The mean nearest-neighbour distance and density of crystals that contain hafnium

Calculations with r2SCAN in VASP 6.6.1 supplied the mean nearest-neighbour distance and density of the 8 crystals that contain hafnium shown in the table.

```
crystal             mean nearest-neighbour distance (Å)  density (g/cm³)
BaHfS3 (Pnma)                                      2.65            5.577
CaHfO3 (P6_3/mmc)                                  2.12            6.330
ZrHfNb2O8 (Amm2)                                   2.05            7.453
CaHfN2 (R-3m)                                      2.29            7.894
Hf2GeSnO8 (Imm2)                                   1.97            8.068
Hf2TeN2 (Immm)                                     2.30            8.963
HfRuPb2O6 (P4/mmm)                                 2.16            9.919
Zr2Hf2CN2 (P2)                                     2.24            9.929
```

In these crystals, the density and the mean nearest-neighbour distance do not appear to be related in any clear way. A mean density of 8.929 g/cm³ applies to the 3 crystals that contain nitrogen, while the rest average 7.469 g/cm³. Of all entries, the highest density belongs to Zr2Hf2CN2 (9.929 g/cm³) and the lowest density to BaHfS3 (5.577 g/cm³).